Runs with RPA@r2SCAN in VASP 6.6.1 give the formation energies of 9 crystals of space group I-42m shown below. The geometries are those relaxed beforehand with r2SCAN. The mean atomic mass is not a calculated result. It follows from the formula.

```
crystal    mean atomic mass (u)  formation energy (eV/atom)
Cu3PS4                     43.7                     −0.4418
ZnGa2GeN4                  41.7                     −0.4740
Al3InP4                    40.0                     −0.6857
VCu3O4                     38.2                     −1.2834
ZnGa2SiN4                  36.1                     −0.7695
BeAl2SiP4                  26.9                     −0.6207
Li3PS4                     22.5                     −1.1599
BeAl2SiN4                  18.4                     −1.4278
Li3VO4                     17.0                     −2.4607
```

Sorting by formation energy roughly sorts by mean atomic mass too: the higher the formation energy, the higher the mean atomic mass, on the whole. Not every pair follows the rule. The formation energy of BeAl2SiP4 is higher than that of VCu3O4, −0.6207 eV/atom against −1.2834 eV/atom, yet its mean atomic mass, 26.9 u, is lower than that of VCu3O4, 38.2 u. The highest formation energy belongs to Cu3PS4 (−0.4418 eV/atom), the lowest to Li3VO4 (−2.4607 eV/atom).